**Calculated density and formation energy of crystals of two elements**

The table covers 12 crystals of two elements. Each row gives the density and formation energy as calculated with SevenNet-l3i5 in SevenNet.

| crystal | structure | density (g/cm³) | formation energy (eV/atom) |
|---|---|---|---|
| TaIr3 | Cu3Au type | 20.758 | −0.6872 |
| AgIr | Cmmm | 15.244 | 0.3963 |
| NbW | Cmmm | 13.463 | −0.0549 |
| ZnAu | NiAs type | 11.273 | −0.1901 |
| AgRu | P4/mmm | 11.025 | 0.6738 |
| Co2Ru | C2/m | 9.987 | 0.0673 |
| TiRu | CsCl type | 8.430 | −0.7928 |
| Mn3Ga | Pm-3n | 8.298 | −0.1439 |
| Co3N | P6_322 | 8.013 | 0.0140 |
| ZnS | NiAs type | 4.816 | −0.5150 |
| ZrAl3 | Cu3Au type | 4.127 | −0.4977 |
| Si3C7 | R3m | 3.175 | 0.4512 |

For this set, knowing the formation energy tells you little about the density. The density ranges from 3.175 g/cm³ for Si3C7 up to 20.758 g/cm³ for TaIr3.